The table below lists the ionisation energy, band gap and electron affinity of 9 films with (010) faces, all of which I calculated with PBE in GPAW. Before these calculations I relaxed the crystal structures with a different method, r2SCAN.

```json
[
  {"crystal": "SnSiO4(010)", "crystal structure": "Cmmm", "film": "6.4 Å", "ionisation energy (eV)": 7.32, "band gap (eV)": 1.73, "electron affinity (eV)": 5.592},
  {"crystal": "Ga3Sb2As(010)", "crystal structure": "Imm2", "film": "6.3 Å", "ionisation energy (eV)": 4.80, "band gap (eV)": 0.15, "electron affinity (eV)": 4.652},
  {"crystal": "Zn2SnO4(010)", "crystal structure": "Pbam", "film": "4.9 Å", "ionisation energy (eV)": 6.09, "band gap (eV)": 1.66, "electron affinity (eV)": 4.428},
  {"crystal": "In3SbP2(010)", "crystal structure": "Imm2", "film": "12.9 Å", "ionisation energy (eV)": 4.60, "band gap (eV)": 0.47, "electron affinity (eV)": 4.124},
  {"crystal": "Ga3Sb2P(010)", "crystal structure": "Imm2", "film": "12.5 Å", "ionisation energy (eV)": 4.37, "band gap (eV)": 0.34, "electron affinity (eV)": 4.037},
  {"crystal": "Ta2O5(010)", "crystal structure": "Cmmm", "film": "6.6 Å", "ionisation energy (eV)": 5.59, "band gap (eV)": 1.73, "electron affinity (eV)": 3.859},
  {"crystal": "GaAlSb2(010)", "crystal structure": "Pmc2_1", "film": "7.5 Å", "ionisation energy (eV)": 4.58, "band gap (eV)": 0.83, "electron affinity (eV)": 3.755},
  {"crystal": "CaC2(010)", "crystal structure": "C2/c", "film": "4.1 Å", "ionisation energy (eV)": 5.89, "band gap (eV)": 3.38, "electron affinity (eV)": 2.514},
  {"crystal": "CaCl2(010)", "crystal structure": "Pnnm", "film": "13.0 Å", "ionisation energy (eV)": 7.71, "band gap (eV)": 5.25, "electron affinity (eV)": 2.461}
]
```

On the whole, the band gap is larger where the ionisation energy is higher. Ga3Sb2As(010) has a higher ionisation energy than GaAlSb2(010) (4.80 eV against 4.58 eV), yet its band gap is smaller: 0.15 eV against 0.83 eV. Of the crystals listed, CaCl2(010) has the highest ionisation energy, 7.71 eV, and Ga3Sb2P(010) the lowest, 4.37 eV.